Band gaps for a set of crystals with the fluorite structure that contain oxygen

For 7 crystals with the fluorite structure that contain oxygen, the band gaps were calculated with r2SCAN, using VASP. The values are collected below. These values rest on structures relaxed earlier with PBE. The mean atomic mass is not a calculated result. It follows directly from the formula.

```json
[
  {"crystal": "PdO2", "band gap (eV)": 0.000, "mean atomic mass (u)": 46.14},
  {"crystal": "SnO2", "band gap (eV)": 0.481, "mean atomic mass (u)": 50.24},
  {"crystal": "TiO2", "band gap (eV)": 1.516, "mean atomic mass (u)": 26.62},
  {"crystal": "CeO2", "band gap (eV)": 2.109, "mean atomic mass (u)": 57.37},
  {"crystal": "SiO2", "band gap (eV)": 2.307, "mean atomic mass (u)": 20.03},
  {"crystal": "ZrO2", "band gap (eV)": 3.824, "mean atomic mass (u)": 41.07},
  {"crystal": "HfO2", "band gap (eV)": 4.289, "mean atomic mass (u)": 70.16}
]
```

Knowing the band gap of a crystal in this set says little about its mean atomic mass. The band gap is largest for HfO2 (4.289 eV) and smallest for PdO2 (0.000 eV).